The table lists the defect formation energy, outward shift of the neighbours and maximum shift of a host atom of 13 point defects in crystals that contain germanium, all calculated with MACE-MPA-0+D3(BJ) in MACE 0.3.16.

\begin{tabular}{lrrrrr}
\hline
crystal & crystal structure & defect & defect formation energy (eV) & mean outward shift of neighbours (Å) & max. shift of a host atom (Å) \\
\hline
Si5GeN8 & I-4 & Si vacancy (site 2 of 2), cell of 27 atoms & 10.99 & 0.21 & 0.321 \\
Mg4SiGeO8 & P3m1 & Ge-on-Mg antisite (site 1 of 2), cell of 28 atoms & 5.30 & 0.16 & 0.254 \\
Zr3GeO8 & I-42m & Zr vacancy (8-fold site), cell of 23 atoms & 16.25 & 0.15 & 0.277 \\
Si3GeO8 & Immm & Si vacancy (site 1 of 2), cell of 47 atoms & 14.07 & 0.11 & 0.193 \\
Ti3GeO8 & P2/m & Ti vacancy (site 1 of 2), cell of 47 atoms & 13.61 & 0.11 & 0.193 \\
SiGeSn2O8 & I-4 & Sn vacancy (8-fold site), cell of 23 atoms & 11.23 & 0.08 & 0.248 \\
Zr3Ge3N8 & R-3m & Zr vacancy (4-fold site), cell of 27 atoms & 8.38 & 0.03 & 0.229 \\
Mg2Ge & antifluorite & Ge-on-Mg antisite, cell of 24 atoms & 1.01 & 0.00 & 0.006 \\
ZnGeN2 & R3m & Zn vacancy, −0.8\% biaxial strain in the (0001) plane, cell of 27 atoms & 3.89 & -0.03 & 0.077 \\
SiGe5N8 & Pm & N vacancy (site 4 of 8), cell of 27 atoms & 2.25 & -0.12 & 0.152 \\
Ge3N4 & P6\_3/m & N vacancy (site 2 of 2), cell of 27 atoms & 2.19 & -0.15 & 0.151 \\
Cu2HgGeS4 & I-42m & Hg vacancy, +1.5\% biaxial strain in the (001) plane, cell of 31 atoms & 0.83 & -0.23 & 0.243 \\
ZnGeAs2 & I-42d & Ge vacancy, cell of 31 atoms & 2.32 & -0.41 & 0.419 \\
\hline
\end{tabular}

Crystals with a larger outward shift of the neighbours mostly have a higher defect formation energy as well. An exception appears between the Si vacancy in Si5GeN8 (outward shift of the neighbours 0.21 Å, defect formation energy 10.99 eV) and the Si vacancy in Si3GeO8 (outward shift of the neighbours 0.11 Å, defect formation energy 14.07 eV). The outward shift of the neighbours is larger for the Si vacancy in Si5GeN8, but its defect formation energy is lower. Of all entries, the Si vacancy in Si5GeN8 has the largest outward shift of the neighbours, 0.21 Å, and the Ge vacancy in ZnGeAs2 the smallest, −0.41 Å. The pure elements serve as the source and sink of atoms for the defect energies, and the defects carry no charge.